Survey of density of states near the Fermi level and mean nearest-neighbour distance in sheets that contain oxygen

For 6 sheets that contain oxygen, the density of states near the Fermi level and mean nearest-neighbour distance were calculated with PBEsol in VASP 6.6.1. The results follow.

```
crystal   DOS within 0.2 eV of the Fermi level (states/eV per atom)  mean nearest-neighbour distance (Å)
V2CO2                                                          0.77                                 1.81
Nb2CO2                                                         0.20                                 2.10
CrWO6                                                          0.14                                 1.72
Sc4NCl4O                                                       0.26                                 2.35
V2SiO2                                                         0.89                                 1.90
V2GeO2                                                         0.88                                 1.91
```

The data give no clear trend of density of states near the Fermi level with mean nearest-neighbour distance. Averaged over the 3 crystals that contain vanadium, the density of states near the Fermi level is 0.85 states/eV per atom. The remaining crystals average 0.20 states/eV per atom. At the two ends of the range in density of states near the Fermi level stand V2SiO2, with 0.89 states/eV per atom, and CrWO6, with 0.14 states/eV per atom.